This entry collects the Young's modulus and Poisson's ratio of 10 crystals of space group I4/mmm that contain gold. The values are results of EAM calculations performed with LAMMPS 22 Jul 2025.

| crystal | Young's modulus (GPa) | Poisson's ratio |
|---|---|---|
| Au3Pd5 | 109.53 | 0.40 |
| Cu3Au5 | 123.25 | 0.40 |
| Au3Pt5 | 126.26 | 0.35 |
| Au | 63.46 | 0.43 |
| TiAu8 | 74.50 | 0.42 |
| Au8Pt | 78.86 | 0.42 |
| Ni2Au | 85.84 | 0.40 |
| Ta8Au | 164.08 | 0.35 |
| Cu2AgAu | 80.74 | 0.39 |
| Ag5Au4 | 89.92 | 0.38 |

The Young's modulus generally decreases as the Poisson's ratio increases. Where the Poisson's ratio is higher, the Young's modulus is for the most part lower. The tendency does not hold for Au3Pd5 and Cu2AgAu. With a Poisson's ratio of 0.40, Au3Pd5 lies above Cu2AgAu at 0.39, yet the Young's modulus of Au3Pd5 is higher, with 109.53 GPa against 80.74 GPa. The highest Young's modulus in the table belongs to Ta8Au (164.08 GPa). The lowest is that of Au (63.46 GPa).